## Formation energy and density of crystals that contain silicon

Below are 14 crystals that contain silicon. The formation energy and density in the table come from r2SCAN+D4 calculations run in VASP.

```
crystal	structure	formation energy (eV/atom)	density (g/cm³)
ZnSiN2	R3m	-0.73	4.86
SiS2	Ibam	-0.81	2.09
MgZn7Si4	P-43m	0.08	4.88
SiO2	P4_12_12	-3.07	2.42
Si3N4	I-43d	-1.30	3.51
SiO2	I4_1/amd	-2.90	3.92
SiO2	P6_222	-3.08	2.44
SiO2	P3_121	-3.09	2.68
SiTe2	Ibam	-0.05	4.45
Si2TeS3	Cm	-0.60	2.76
SrZnSi	P6_3/mmc	-0.51	4.24
SiO2	P3_221	-3.09	2.68
LaZnSi	P6_3/mmc	-0.74	5.77
BaZnSi	P6_3/mmc	-0.45	4.80
```

Of all entries, LaZnSi has the highest density (5.77 g/cm³), while the density of SiS2 is lowest (2.09 g/cm³). There is a tendency for the formation energy to be higher where the density is higher.

Compare LaZnSi with SiTe2: at 5.77 g/cm³ against 4.45 g/cm³, the density of LaZnSi is higher, while its formation energy of −0.74 eV/atom is lower than the −0.05 eV/atom of SiTe2. Split the table into the 5 crystals that contain zinc and the others: the mean density is 4.91 g/cm³ for the first group and 2.99 g/cm³ for the second.